Table of work function and density of states near the Fermi level for films with (001) faces

This table covers 12 films with (001) faces. Its columns hold the work function and density of states near the Fermi level, which we obtain from PBEsol calculations in Quantum ESPRESSO. Before these calculations, we relax the crystal structures with PBE.

| crystal | crystal structure | film | work function (eV) | DOS within 0.2 eV of the Fermi level (states/eV per atom) |
|---|---|---|---|---|
| TiC(001) | rock salt | 13.0 Å | 4.63 | 0.15 |
| HfNbC2(001) | – | 9 Å, Nb at the surface | 3.95 | 0.21 |
| PdSi(001) | P2_13 | 7.3 Å | 4.63 | 0.33 |
| Al2Pd3Ge(001) | – | 7 Å, Ge at the surface | 4.53 | 0.33 |
| Al2NiCuAg(001) | – | 9 Å, Ni at the surface | 4.62 | 0.36 |
| NbC(001) | rock salt | 11.2 Å | 3.80 | 0.37 |
| MnO(001) | rock salt | 13.3 Å | 3.22 | 0.38 |
| Al2Pd3Pt(001) | – | 7 Å, Pt at the surface | 5.01 | 0.43 |
| ZrTi4N5(001) | I4/m | 8.7 Å | 2.76 | 0.47 |
| W2Mo(001) | Fmmm | 20.2 Å | 4.89 | 0.62 |
| TiSiGe(001) | C2/c | 8.7 Å | 3.91 | 0.78 |
| Pd(001) | fcc | 17.7 Å | 5.20 | 2.28 |

Here the work function gives no clear guide to the density of states near the Fermi level. On average, the work function is 4.84 eV for the 4 crystals that contain palladium and 3.97 eV for the others.